Results for point defects in crystals that contain niobium: substitution energy, distance to the site's neighbours and change in volume per atom

Listed below are 14 point defects in crystals that contain niobium together with their substitution energy, distance to the site's neighbours and change in volume per atom. Each value comes from a calculation with PET-OMAD-S in UPET 0.3.1.

| crystal | crystal structure | defect | substitution energy (eV) | mean distance to neighbours (Å) | change in volume (%) |
|---|---|---|---|---|---|
| Nb2PC | P6_3/mmc | Br-doped, cell of 32 atoms | 2.0 | 2.69 | 1.453 |
| HfNbC2 | R-3m | Zr-doped, cell of 28 atoms | -0.6 | 2.29 | 1.071 |
| NbReSi | P-62m | Al-doped, cell of 27 atoms | 0.9 | 2.46 | 0.398 |
| TaNbN | P3m1 | C-doped, cell of 27 atoms | 1.0 | 2.16 | 0.396 |
| NbSF2 | P4/mmm | Ta-doped, cell of 32 atoms | -0.1 | 2.00 | -0.044 |
| NbC | I4/mmm | N-doped, +1.6% biaxial strain in the (001) plane, cell of 32 atoms | -1.4 | 2.33 | -0.058 |
| NbAl3Pt2 | Pmc2_1 | Ga-doped, cell of 24 atoms | 0.7 | 2.78 | -0.111 |
| ZrNb3C4 | R-3m | Hf-doped, cell of 32 atoms | -0.1 | 2.28 | -0.237 |
| Ta3NbC4 | Cmmm | Mo-doped, cell of 32 atoms | 1.6 | 2.22 | -0.363 |
| TaNbC2 | P-6m2 | W-doped, cell of 32 atoms | 1.2 | 2.12 | -0.523 |
| Nb3B2 | P4/mbm | W-doped, cell of 30 atoms | 0.5 | 2.43 | -0.576 |
| NbAu3Te4 | P-43m | Se-doped, cell of 32 atoms | -0.3 | 2.56 | -0.750 |
| ScNbSi4 | I4/mmm | W-doped, cell of 24 atoms | 1.5 | 2.63 | -0.990 |
| TaNb3C4 | Pmm2 | V-doped, cell of 32 atoms | 0.5 | 2.18 | -1.111 |

There is no clear connection between the distance to the site's neighbours and the substitution energy of these crystals. The highest substitution energy in the table belongs to Br-doped Nb2PC (2.0 eV), and the lowest belongs to N-doped NbC (-1.4 eV). All defects considered here are neutral. Their energies refer to atoms exchanged with the pure elements.